For 20 crystals of space group Pm-3n we calculated lattice parameter a and formation energy with r2SCAN, using the unnamed code, and collected the results in the table.

```
crystal  a (Å)  formation energy (eV/atom)
MgO      5.576                     −2.7726
ZnPd3O4  5.688                     −0.6890
V3As     4.705                     −0.5310
V3Pt     4.783                     −0.4865
Nb3Al    5.184                     −0.2258
GaMo3    4.939                     −0.1890
Mo3Ge    4.935                     −0.1583
Cr3Si    4.480                     −0.1559
V3Pd     4.781                     −0.1429
V3Sn     4.935                     −0.1079
PtMo3    4.985                     −0.0999
Nb3Bi    5.354                     −0.0490
Nb3Co    5.056                     −0.0069
TiMo3    5.024                      0.0069
OsMo3    4.969                      0.0085
RhMo3    4.954                      0.0125
In3Au    5.744                      0.0137
Mo3Sn    5.094                      0.0506
OsRe3    4.904                      0.1983
AgMo3    5.017                      0.4316
```

We see no clear relation between the formation energy and the lattice parameter a here. No crystal here exceeds the formation energy of AgMo3, which is 0.4316 eV/atom, and none falls below that of MgO, which is −2.7726 eV/atom.